**A table of maximum zone-centre phonon frequency without LO shift and c-axis lattice thermal conductivity at 300 K for crystals of space group P3m1**

Each row is one of 8 crystals of space group P3m1, and the columns give its maximum zone-centre phonon frequency without LO shift and c-axis lattice thermal conductivity at 300 K as calculated with PBEsol using the unnamed plane-wave code.

```
crystal,"max. phonon at Γ, no LO shift (cm⁻¹)",c-axis lattice thermal conductivity at 300 K (W/(m K))
MgCd5Te4Se2,269.09,2.83
Zn2Cd2Te3Se,214.24,2.17
AlIn2Sb3,305.94,9.30
Cd3HgTe4,154.67,2.11
Al2GaSbAs2,364.80,18.77
MgCd2Se3,308.13,3.65
ZnCd3Se4,219.22,4.48
ZnCd3Te2Se2,191.69,4.33
```

The highest c-axis lattice thermal conductivity at 300 K in the table belongs to Al2GaSbAs2 (18.77 W/(m K)), the lowest to Cd3HgTe4 (2.11 W/(m K)). Crystals with a higher c-axis lattice thermal conductivity at 300 K mostly have a higher maximum zone-centre phonon frequency without LO shift as well.

MgCd2Se3 and ZnCd3Se4 break the rule: ZnCd3Se4 has a higher c-axis lattice thermal conductivity at 300 K (4.48 W/(m K) against 3.65 W/(m K)) and still a lower maximum zone-centre phonon frequency without LO shift (219.22 cm⁻¹ against 308.13 cm⁻¹). Mean c-axis lattice thermal conductivity at 300 K: 3.49 W/(m K) for the 5 crystals that contain selenium, 10.06 W/(m K) for all others.

Not all of these crystals may be possible to make, and calculations of this kind cannot decide that. Some exist only on paper.